**Table of ionisation energy, band gap, electron affinity and surface energy for films that contain indium**

12 films that contain indium listed. Their ionisation energy, band gap, electron affinity and surface energy were calculated with PBE, run in VASP.

```
crystal              crystal structure   film  ionisation energy (eV)  band gap (eV)  electron affinity (eV)  surface energy (J/m²)
Ga2In3Sb2As3(11-20)                R3m  6.6 Å                    4.83           0.42                     4.4                  0.416
GaIn2As3(100)                     Imm2  6.4 Å                    4.93           0.50                     4.4                  0.500
GaInBAs3(11-20)                   P3m1  7.9 Å                    4.79           0.67                     4.1                  0.213
AlGaIn3As3N2(010)                   Cm  7.8 Å                    5.00           0.72                     4.3                  0.395
Al2InN3(11-20)                    P3m1  8.1 Å                    5.14           1.03                     4.1                  1.495
Al2GaIn2As5(010)                    Cm  8.4 Å                    5.11           1.21                     3.9                  0.537
ScInS3(010)                         Cm  7.6 Å                    6.40           1.51                     4.9                  0.392
In5As2P3(100)                    I-4m2  4.3 Å                    5.16           1.56                     3.6                  0.417
Ga2InAs2P(11-20)                  P3m1  4.1 Å                    5.32           1.65                     3.7                  0.385
Ga3InAs4(010)                       Cm  4.1 Å                    5.44           1.80                     3.6                  0.361
AlIn4P5(100)                      Imm2  4.1 Å                    5.54           1.91                     3.6                  0.503
KInS2(11-20)                      R-3m  7.9 Å                    5.24           2.40                     2.8                  0.136
```

Largest value of band gap is for KInS2(11-20) (2.40 eV). Smallest is for Ga2In3Sb2As3(11-20) (0.42 eV). Where the band gap is larger, the ionisation energy is mostly higher as well.

One case that does not fit: KInS2(11-20) against ScInS3(010). The band gap of KInS2(11-20) is larger (2.40 eV against 1.51 eV). Its ionisation energy is lower (5.24 eV against 6.40 eV). 7 crystals contain gallium. Their mean band gap is 1.00 eV. The others average 1.68 eV.